# Point defects in crystals that contain tellurium: substitution energy, change in volume per atom and distance to the site's neighbours

The table below lists the substitution energy, change in volume per atom and distance to the site's neighbours of 18 point defects in crystals that contain tellurium, calculated with SevenNet-l3i5+D3(BJ) in SevenNet.

```
crystal,crystal structure,defect,substitution energy (eV),change in volume (%),mean distance to neighbours (Å)
Cd2TeSe,P3m1,"P-doped, cell of 36 atoms",0.995,-1.538,2.506
ZnCd2Te3,P3m1,"Mg-doped, cell of 24 atoms",-0.893,1.294,2.794
Ga4Te2SeS,P3m1,"Si-doped, cell of 32 atoms",0.529,-1.042,2.518
Mo2Te3Se,P3m1,"As-doped, cell of 24 atoms",0.708,-0.694,2.550
Al4TeSe2S,P3m1,"Br-doped, cell of 32 atoms",-0.052,-0.223,2.593
GaAgTe2,I-42d,"Li-doped, cell of 32 atoms",-0.274,-0.514,2.571
Hf2TeSeS2,Pm,"Y-doped, cell of 24 atoms",-0.431,1.918,2.842
W3MoTe2Se6,Pmm2,"Sb-doped, cell of 24 atoms",0.606,0.076,2.712
GaTe,P-6m2,"Br-doped, cell of 32 atoms",-0.280,0.342,2.769
Sb2Te3,R-3m,"Li-doped, cell of 35 atoms",-1.096,-1.347,2.959
CrSiTe3,R-3,"Ga-doped, cell of 30 atoms",-0.169,-0.046,2.546
BiSb3Te3Se3,R3m,"Cl-doped, cell of 30 atoms",-0.549,0.684,3.086
Cd3Hg3Te4Se2,P3m1,"Ag-doped, cell of 36 atoms",1.019,-0.604,2.703
Ga2CuAgTe2Se2,C2,"I-doped, cell of 40 atoms",-0.180,0.533,2.774
W4Te3Se5,P3m1,"I-doped, cell of 36 atoms",0.131,0.631,2.724
MoTeSe,P-6m2,"W-doped, cell of 24 atoms",0.600,-0.002,2.710
HgCdTe2,R3m,"In-doped, cell of 28 atoms",-0.335,0.118,2.834
W2Mo2Te3S5,P3m1,"As-doped, cell of 36 atoms",-0.235,-0.783,2.576
```

The distance to the site's neighbours and the substitution energy tend to move in opposite directions: where the distance to the site's neighbours is larger, the substitution energy is mostly lower. The tendency does not hold for Sb-doped W3MoTe2Se6 and Li-doped GaAgTe2. Although the distance to the site's neighbours of Sb-doped W3MoTe2Se6 is larger (2.712 Å, compared with 2.571 Å), its substitution energy of 0.606 eV is higher than the -0.274 eV of Li-doped GaAgTe2. Likewise, Ag-doped Cd3Hg3Te4Se2 does not follow the tendency when set beside Si-doped Ga4Te2SeS. Its distance to the site's neighbours is larger (2.703 Å against 2.518 Å for Si-doped Ga4Te2SeS), and yet its substitution energy (1.019 eV) is higher than that of Si-doped Ga4Te2SeS (0.529 eV). Ag-doped Cd3Hg3Te4Se2 shows the highest substitution energy, 1.019 eV, whereas Li-doped Sb2Te3 shows the lowest, -1.096 eV.